## Results for crystals of space group R3m: minimum direct gap, effective hole mass and effective electron mass

Calculated values of minimum direct gap, effective hole mass and effective electron mass follow for 9 crystals of space group R3m. Method: PBEsol. Program: Quantum ESPRESSO. Mean atomic mass is taken from the formula rather than calculated. Some of these crystals exist only on paper. Calculations of this sort do not show whether they can all be made.

```
crystal      minimum direct gap (eV)  hole mass (mₑ)  mean atomic mass (u)  electron mass (mₑ)
Sc3PO7                         4.930             2.9                    25               5.829
Zn3BeS4                        2.530             0.4                    42               0.204
Si3Ge2                         0.844             0.1                    46               0.283
Al3Ga5As4P4                    0.936             0.2                    53               0.103
CsLiTa2O6                      2.704             1.6                    60               0.701
Zn4PbS5                        1.253             0.5                    63               0.932
AlGa6As5P2                     0.749             0.1                    63               0.062
NaAgIBr                        1.907             0.8                    84               0.233
Zr2CoAuSn2                     0.954             0.5                   113               1.166
```

- Of the crystals listed, Sc3PO7 has the largest minimum direct gap (4.930 eV). The smallest belongs to AlGa6As5P2 (0.749 eV).
- As a rule, though with exceptions, a crystal with a larger effective hole mass here also has a larger minimum direct gap.
- Zn4PbS5 goes against this. Its effective hole mass is larger than that of Zn3BeS4 (0.5 mₑ against 0.4 mₑ), yet its minimum direct gap is smaller (1.253 eV against 2.530 eV).